This table holds defect formation energy and gap between filled and empty levels for 17 oxygen interstitials, each obtained from PBEsol calculations run in the unnamed code.

```
crystal     crystal structure                            defect  defect formation energy (eV)  gap between filled and empty levels (eV)
LaCl3                  P6_3/m  O interstitial, cell of 25 atoms                           0.6                                       3.3
Si3N4                   I-43d  O interstitial, cell of 57 atoms                           1.7                                       3.6
MgO                  wurtzite  O interstitial, cell of 37 atoms                           1.3                                       3.1
Y2TaNbO8                   C2  O interstitial, cell of 25 atoms                           1.3                                       3.2
ThNa2F6                 P-62m  O interstitial, cell of 28 atoms                           2.4                                       3.5
Ga4CdO7                  C2/c  O interstitial, cell of 25 atoms                           1.6                                       1.9
Cd6SnO8                 Fm-3m  O interstitial, cell of 31 atoms                           1.4                                       0.0
TiO2                 I4_1/amd  O interstitial, cell of 31 atoms                           1.1                                       2.4
SnSiO4                   Cmmm  O interstitial, cell of 25 atoms                           1.7                                       2.3
Ba2TaBiO6                 R-3  O interstitial, cell of 41 atoms                           0.6                                       2.6
AlN                  wurtzite  O interstitial, cell of 49 atoms                           1.2                                       3.9
Al2TeC                    R3m  O interstitial, cell of 65 atoms                          -2.6                                       0.1
Ba2ZrTiO6                Pmm2  O interstitial, cell of 41 atoms                           1.0                                       2.4
BaTiO3                   P4mm  O interstitial, cell of 31 atoms                           1.6                                       1.8
Al2Ga2GeO8               C2/m  O interstitial, cell of 40 atoms                           2.4                                       2.8
CaF2                     Pnma  O interstitial, cell of 25 atoms                           3.0                                       3.9
MoO3                     Pnna  O interstitial, cell of 33 atoms                           4.0                                       1.3
```

Knowing the gap between filled and empty levels of an entry says little about its defect formation energy in this table. The defect formation energy is highest for the O interstitial in MoO3 at 4.0 eV and lowest for the O interstitial in Al2TeC at -2.6 eV. Mean defect formation energy: 0.3 eV for the 3 entries that contain aluminium, 1.7 eV for the rest. Defect energies are for neutral defects, with atoms exchanged with the pure elements.